**Band gaps of crystals that contain oxygen, as calculated**

What you see in the table are the band gaps of 10 crystals that contain oxygen, calculated with vdW-DF-cx using SIESTA. The geometry of each crystal comes from an earlier relaxation with PBEsol. Keep in mind that the mean atomic mass comes from the formula, not from the calculations.

| crystal | mean atomic mass (u) | band gap (eV) |
|---|---|---|
| La2ScAlO6 (P4/mcc) | 45 | 3.3 |
| SiO2 (P3_221) | 20 | 5.7 |
| ScIn2Cu3O6 (C2/m) | 47 | 1.0 |
| La2ReO5 (I4/m) | 68 | 1.0 |
| Ba2FePbO6 (Fm-3m) | 63 | 0.0 |
| ZnHgSO (P3m1) | 79 | 0.0 |
| La4Se3SO2 (Pmc2_1) | 86 | 1.8 |
| Ba2ZrO4 (I4/mmm) | 61 | 3.0 |
| KSbO3 (R-3) | 42 | 2.8 |
| ZrO2 (Pca2_1) | 41 | 3.8 |

In general, a larger band gap comes with a lower mean atomic mass in this table, with some exceptions. La4Se3SO2 and Ba2FePbO6 go against the trend. La4Se3SO2 has the larger band gap of the two (1.8 eV versus 0.0 eV), but its mean atomic mass of 86 u is higher than the 63 u we get for Ba2FePbO6.